## Films that contain fluorine and their minimum direct gap, ionisation energy and electron affinity

The numbers below are calculated, not measured. They give minimum direct gap, ionisation energy and electron affinity for 17 films that contain fluorine, from HSE06@PBE runs in GPAW 26.7.0. The structures were relaxed first, with PBE. These calculations used them as they were.

```
crystal         crystal structure    film  minimum direct gap (eV)  ionisation energy (eV)  electron affinity (eV)
CsKF2(110)                 P4/mmm  11.7 Å                      6.3                    6.94                   0.660
Cs2HF(11-20)                 R-3m   8.8 Å                      3.2                    3.78                   0.664
RbF(001)                rock salt  11.5 Å                      6.8                    7.43                   0.686
Na4H3F(110)                P4/mmm   7.2 Å                      4.4                    5.06                   0.723
BaSrF4(11-20)                R-3m   6.4 Å                      7.2                    7.97                   0.793
BaF2(111)                fluorite  18.0 Å                      8.1                    9.00                   0.921
LiHF2(11-20)                 R-3m   6.1 Å                      9.7                   10.77                   1.105
SrF2(311)                fluorite   5.3 Å                      6.8                    7.95                   1.201
BaSrCl2F2(110)               Imma   6.5 Å                      6.3                    7.53                   1.252
CaF2(111)                fluorite   6.4 Å                      8.8                    9.81                   1.264
Cs2IF(11-20)                 R-3m   9.6 Å                      4.3                    5.85                   1.511
CsRbGeF6(110)               F-43m   6.4 Å                      8.2                    9.88                   1.643
LuF3(11-20)                 P-3m1   3.9 Å                     10.0                   11.76                   1.812
PbF2(111)                fluorite  13.8 Å                      5.8                    7.86                   2.201
MgF2(100)                  rutile   9.4 Å                      8.7                   11.35                   2.755
ZnF2(001)                  rutile   7.9 Å                      6.1                    9.68                   3.812
CdF2(110)                fluorite   5.8 Å                      4.9                    8.90                   4.179
```

- Crystals with a higher ionisation energy mostly have a larger minimum direct gap as well. It's a tendency, not a rule.
- The trend breaks for CdF2(110) and RbF(001). Their ionisation energies are 8.90 eV and 7.43 eV, their minimum direct gaps 4.9 eV and 6.8 eV. So CdF2(110) has the higher ionisation energy but a smaller minimum direct gap.
- LuF3(11-20) has the largest minimum direct gap, at 10.0 eV. Cs2HF(11-20) has the smallest, at 3.2 eV.
- The mean minimum direct gap is 5.5 eV for the 4 crystals that contain caesium. For all others it is 7.2 eV.
- The ionisation energy is almost equal for BaF2(111) (9.00 eV) and CdF2(110) (8.90 eV). The minimum direct gap is not. It is 8.1 eV for BaF2(111) and 4.9 eV for CdF2(110).